### The lattice parameter a, effective electron mass and Young's modulus of crystals of space group R3 from calculation

For 9 crystals of space group R3, the table gives the lattice parameter a, effective electron mass and Young's modulus as calculated with PBE in GPAW.

```
crystal    a (Å)  electron mass (mₑ)  Young's modulus (GPa)
Mg2ZrHfO6  5.359                2.21                 186.11
Si5GeSnC5  5.738                0.35                 296.35
Al3InO6    5.013                0.34                 277.96
CaCdSn2O6  5.537                0.25                 131.14
MgCdSn2O6  5.439                0.22                 148.53
AlIn3O6    5.384                0.20                 189.95
ZnCdSn2O6  5.458                0.17                 101.02
Ag3SI      6.967                0.16                  27.22
AlGaIn2S6  6.416                0.09                  78.79
```

- As a tendency, a higher Young's modulus is found together with a larger effective electron mass.
- Compared with Al3InO6, Mg2ZrHfO6 has the larger effective electron mass (2.21 mₑ against 0.34 mₑ), yet its Young's modulus is lower, at 186.11 GPa against 277.96 GPa.
- The same holds for CaCdSn2O6 and AlIn3O6: although the effective electron mass of CaCdSn2O6 (0.25 mₑ) is larger than that of AlIn3O6 (0.20 mₑ), the Young's modulus of CaCdSn2O6 (131.14 GPa) is lower than that of AlIn3O6 (189.95 GPa).
- Of all entries, Si5GeSnC5 has the highest Young's modulus and Ag3SI the lowest Young's modulus, with 296.35 GPa and 27.22 GPa.